**Calculated density and volume per atom of crystals of space group P-4m2**

We report the density and volume per atom of 8 crystals of space group P-4m2, calculated at the PBEsol level with ABINIT 10.8.3. No calculation enters the mean atomic mass, which is fixed by the formula.

```
crystal   density (g/cm³)  mean atomic mass (u)  volume per atom (Å³)
Zr3TiO8             5.798                  37.5                 10.73
Ga4Sb3P             5.339                  84.4                 26.25
AlIn3As4            5.210                  83.9                 26.74
ZrSiO4              5.080                  30.6                  9.99
GaInP2              4.513                  61.6                 22.67
AlGa3P4             3.690                  45.0                 20.25
Si5C3               3.025                  22.1                 12.11
Mg2SeS              2.724                  39.9                 24.33
```

A larger volume per atom mostly goes with a higher mean atomic mass, though not in every case. Compared with Ga4Sb3P, AlIn3As4 has a larger volume per atom (26.74 Å³ versus 26.25 Å³) and yet a lower mean atomic mass (83.9 u versus 84.4 u).